# Crystals of four elements: calculated volume per atom and formation energy

For 11 crystals of four elements I calculated the volume per atom and formation energy with PET-OMAD-S in UPET. The results are in the table that follows.

```
crystal     structure  volume per atom (Å³)  formation energy (eV/atom)
Lu2AlGaB8        Amm2                   9.7                       -0.32
AlGaInN3         Imm2                  12.3                       -0.66
ZrTaW2Si8        C222                  14.2                       -0.46
AlB2SbN2           Cm                  14.7                       -0.47
ZrTi2VGe4        Pmmm                  15.9                       -0.45
Al7SbAs5P         R3m                  23.3                       -0.38
In6Sb2As3P         Cm                  24.4                       -0.02
GaIn2AsP2        P3m1                  24.5                       -0.24
AlIn5AsP5          P1                  24.9                       -0.25
CsRbCu2S4        C2/m                  32.4                       -0.57
Sr2IBr2Cl        P3m1                  45.4                       -2.02
```

No crystal in the table exceeds In6Sb2As3P in formation energy (-0.02 eV/atom), and none falls below Sr2IBr2Cl (-2.02 eV/atom). Formation energy and volume per atom do not appear to be related in any obvious way here.

These results say nothing about whether each crystal can be made. Some of the listed ones exist only on paper.